Using SIESTA 5.4.2 with PBE, we computed the net spin moment per atom and work function of 18 films with (110) faces that contain nickel, and the table reports the results. Relaxation of the crystal structures had been carried out earlier, with PBEsol.

| crystal | crystal structure | film | net moment per atom (μB) | work function (eV) |
|---|---|---|---|---|
| TiNi2W(110) | P4/mmm | 7.5 Å | 0.0 | 3.555 |
| Fe3Ni2(110) | C2/m | 7.5 Å | 1.9 | 4.009 |
| VNiP(110) | half-Heusler | 9.5 Å | 0.5 | 4.121 |
| MnNi2Sn(110) | Heusler | 4.2 Å | 1.1 | 4.135 |
| Ni(110) | fcc | 9.8 Å | 0.7 | 4.168 |
| Fe2CoNiB2(110) | Fmm2 | 7.1 Å | 0.9 | 4.295 |
| Fe2NiRu(110) | P4/mmm | 8.4 Å | 1.3 | 4.326 |
| Fe2CoNi2(110) | I4/mmm | 7.0 Å | 1.7 | 4.337 |
| MnNi(110) | CsCl type | 8.1 Å | 2.2 | 4.378 |
| Mn2CoNi(110) | P4/mmm | 4.0 Å | 2.2 | 4.384 |
| ZnFeNi2(110) | Pmmm | 6.1 Å | 0.9 | 4.472 |
| FeNi(110) | P4/mmm | 5.2 Å | 1.8 | 4.489 |
| MnCoNiPd(110) | Pmm2 | 4.2 Å | 1.7 | 4.554 |
| MnFe2Ni3(110) | Pmmm | 8.1 Å | 1.8 | 4.623 |
| NiCuPd2(110) | – | 8 Å, Cu at the surface | 0.3 | 4.740 |
| MnCoNiPt(110) | Pmm2 | 6.4 Å | 1.7 | 4.775 |
| Co2NiPd(110) | Pmmm | 8.3 Å | 1.2 | 4.871 |
| NiAuPd2(110) | – | 8 Å, Au at the surface | 0.3 | 5.116 |

The data give no clear sign that the net spin moment per atom depends on the work function. Averaged over the 4 crystals that contain palladium, the work function is 4.820 eV. For the remaining crystals, the average is 4.290 eV. Of all entries, NiAuPd2(110) shows the largest work function and TiNi2W(110) the smallest, at 5.116 eV and 3.555 eV respectively.